## Results for crystals of space group P3m1 that contain selenium: lattice parameter a, bulk modulus and elastic constant C11

The values in this table were calculated, not taken from elsewhere: lattice parameter a, bulk modulus and elastic constant C11 for 17 crystals of space group P3m1 that contain selenium, from PET-OMat-S+D3(BJ) runs in UPET.

```
crystal         a (Å)  bulk modulus (GPa)  C11 (GPa)
Ga4Te3Se         4.02                23.9      75.30
Al8Te4Se3S       3.89                28.0      80.24
Ga2In2TeSe3      3.98                28.3      64.20
Ga4In4Se5S3      3.84                29.8      76.09
Ga4TeSe3         3.86                30.4      84.60
Al6Ga2Te2Se3S3   3.76                30.6      91.24
Al5Ga3Te2Se3S3   3.77                30.6      88.13
Al3GaIn4Se6S2    3.84                32.6      81.72
TiSn3SeS7        3.62                38.0     128.43
Bi5SbTe7Se2      4.32                38.4      66.84
Zr3SnSe7S        3.76                38.5     107.69
Cd3Te2Se         4.52                42.4      63.89
Ge3SeS5          3.45                43.9     134.58
Mg6Te2Se3S       4.28                45.7      65.66
Mo4Te2Se3S3      3.28                55.1     176.25
MgZnSe2          4.09                55.2      82.56
Be3HgSeS3        3.59                78.5     126.03
```

The elastic constant C11 and the lattice parameter a tended to move in opposite directions: where the elastic constant C11 was higher, the lattice parameter a was mostly smaller. MgZnSe2 and Ga4In4Se5S3 did not fit this. The elastic constant C11 of MgZnSe2 was higher (82.56 GPa against 76.09 GPa), but its lattice parameter a was larger, 4.09 Å against 3.84 Å. Cd3Te2Se had the largest lattice parameter a in the table (4.52 Å), and Mo4Te2Se3S3 had the smallest lattice parameter a (3.28 Å). The 11 crystals that contain sulfur had a mean lattice parameter a of 3.73 Å, against 4.13 Å for the rest.